# Reading a table of formation energy and band gap for crystals of 5 elements

We calculated the formation energy and band gap of 15 crystals of 5 elements with r2SCAN, running the calculations in GPAW 26.7.0. The table gathers the results.

```
crystal         structure  formation energy (eV/atom)  band gap (eV)
ZrTi2VSi6Ge2           C2                      -0.434            0.0
Ti4Ta2NbMoC8           Pm                      -0.804            0.0
CdCu2SnTeSe3         Aem2                      -0.398            0.0
Co2Pd2BiSbAs2        Pmm2                      -0.103            0.0
AlGa3In2Sb3As3         Cm                      -0.315            0.2
AlGaIn2BSb5            C2                      -0.040            0.2
Zn2Cd2TeSeS2         Amm2                      -0.745            1.1
Mg2ZnCdHg2Te6      Pmn2_1                      -0.599            1.1
Cs2AgBiI4Br2       I4/mmm                      -1.244            1.2
Mg2BeCd2HgSe6          Pm                      -0.901            1.6
BaNaHfBiO6       P4_2/mmc                      -2.415            2.0
BaSrHfTiO6          F-43m                      -3.504            2.9
BaSrHfSnO6           R-3m                      -3.045            3.8
Sr4MgCdSi4O14         P-4                      -3.036            4.5
BaSrHfSnO6         P4_2/m                      -3.056            4.9
```

For formation energy, the table runs from -3.504 eV/atom for BaSrHfTiO6 up to -0.040 eV/atom for AlGaIn2BSb5. There is a tendency here, though not a strict law. A higher formation energy generally goes with a smaller band gap. The trend breaks for AlGa3In2Sb3As3 and Ti4Ta2NbMoC8: AlGa3In2Sb3As3 has a higher formation energy (-0.315 eV/atom, against -0.804 eV/atom for Ti4Ta2NbMoC8), but the band gap of AlGa3In2Sb3As3 is larger, at 0.2 eV against 0.0 eV. Averaged over the 5 crystals that contain oxygen, the formation energy is -3.011 eV/atom, compared with -0.558 eV/atom for the remaining crystals.

Calculations like these do not tell us whether all of these crystals can actually be made. Some of them exist only on paper.